The band gaps of 9 crystals that contain potassium follow. They were calculated with GPAW 26.7.0, using PBEsol+SOC. The atomic positions and cells were relaxed with r2SCAN before this step. The mean atomic mass is taken directly from the formula.

```json
[
  {"crystal": "K3BrO", "structure": "Pm-3m", "mean atomic mass (u)": 43, "band gap (eV)": 0.9},
  {"crystal": "K3Sb", "structure": "P6_3/mmc", "mean atomic mass (u)": 60, "band gap (eV)": 0.3},
  {"crystal": "KIn2PC", "structure": "P4mm", "mean atomic mass (u)": 62, "band gap (eV)": 0.0},
  {"crystal": "KAs4BrO6", "structure": "P6/mmm", "mean atomic mass (u)": 43, "band gap (eV)": 2.8},
  {"crystal": "KAs4ClO6", "structure": "P6/mmm", "mean atomic mass (u)": 39, "band gap (eV)": 3.2},
  {"crystal": "K3IO", "structure": "Pm-3m", "mean atomic mass (u)": 52, "band gap (eV)": 1.1},
  {"crystal": "KScS2", "structure": "R-3m", "mean atomic mass (u)": 37, "band gap (eV)": 1.6},
  {"crystal": "K3AuO", "structure": "Pm-3m", "mean atomic mass (u)": 66, "band gap (eV)": 0.4},
  {"crystal": "KAs4IO6", "structure": "P6/mmm", "mean atomic mass (u)": 47, "band gap (eV)": 2.3}
]
```

The band gap ranges from 0.0 eV for KIn2PC to 3.2 eV for KAs4ClO6. In most cases a higher mean atomic mass goes with a smaller band gap. This is a tendency, not a law. Not every pair fits. For KAs4BrO6 the mean atomic mass is 43 u and the band gap is 2.8 eV. For KScS2 they are 37 u and 1.6 eV. The band gap of KAs4BrO6 is larger, although its mean atomic mass is higher.

These calculations do not show whether all of these crystals can be made. Some exist only on paper.